## Calculated volume per atom and density of crystals that contain indium

For 6 crystals that contain indium I calculated the volume per atom and density with PBE+D3(BJ), running the calculations in Quantum ESPRESSO 7.5. The table lists the results. The mean atomic mass follows from the chemical formula alone, so it is not a computed result.

\begin{tabular}{lrrr}
\hline
crystal & mean atomic mass (u) & volume per atom (Å³) & density (g/cm³) \\
\hline
In2Te3 (Imm2) & 122.49 & 35.10 & 5.79 \\
InTe (C2/m) & 121.21 & 30.39 & 6.62 \\
AlInAs2 (P-4m2) & 72.91 & 25.44 & 4.76 \\
AlInAsP (Pmm2) & 61.92 & 24.01 & 4.28 \\
InSb2S4Cl (C2/m) & 65.25 & 23.74 & 4.56 \\
InP (P4/nmm) & 72.90 & 21.26 & 5.69 \\
\hline
\end{tabular}

- In this table InTe reaches the highest density, 6.62 g/cm³, while AlInAsP has the lowest density, 4.28 g/cm³.
- On the whole, a higher density goes with a higher mean atomic mass in this table.
- Compare InTe with In2Te3. With 6.62 g/cm³ against 5.79 g/cm³, InTe has a higher density, yet its mean atomic mass of 121.21 u is lower than the 122.49 u of In2Te3.
- In2Te3 is the less dense of the two even though its atoms are heavier. The reason is that they take up more room, 35.10 Å³ per atom against 30.39 Å³ for InTe, and density is the mean atomic mass divided by the volume per atom.